### Table of band gap, lattice parameter a and density for crystals of space group P6_3/mmc that contain oxygen

Here are 10 crystals of space group P6_3/mmc that contain oxygen with their band gap, lattice parameter a and density. The values come from LDA calculations run in Quantum ESPRESSO. Mean atomic mass is listed for reference. It follows from the formula.

```
crystal,band gap (eV),mean atomic mass (u),a (Å),density (g/cm³)
WO2,1.037,71.95,2.80,10.8
GaAuO2,0.000,74.67,2.97,10.7
InAuO2,0.000,85.95,3.26,10.1
InAgO2,0.422,63.67,3.24,7.5
LiAgO,0.000,43.60,3.13,6.9
InCuO2,0.563,52.59,3.26,6.7
BaO,2.013,76.66,4.48,5.4
LiInO2,1.949,38.44,3.25,4.9
SrO,2.640,51.81,4.19,4.5
RbLiO,2.568,36.14,3.40,4.2
```

The lattice parameter a runs from 2.80 Å for WO2 up to 4.48 Å for BaO. On the whole, lattice parameter a goes down as density goes up: where the density is higher, the lattice parameter a tends to be smaller. InAuO2 and LiAgO go against this. InAuO2 has the higher density of the two (10.1 g/cm³ against 6.9 g/cm³), yet its lattice parameter a is larger: 3.26 Å against 3.13 Å. Going down the group in InCuO2 3.26 Å, InAgO2 3.24 Å, InAuO2 3.26 Å, the lattice parameter a doesn't move in one direction all the way. Measured band gaps are usually larger than those calculated with LDA. Expect the densities here to be slightly high: LDA usually puts volumes a bit below measured values.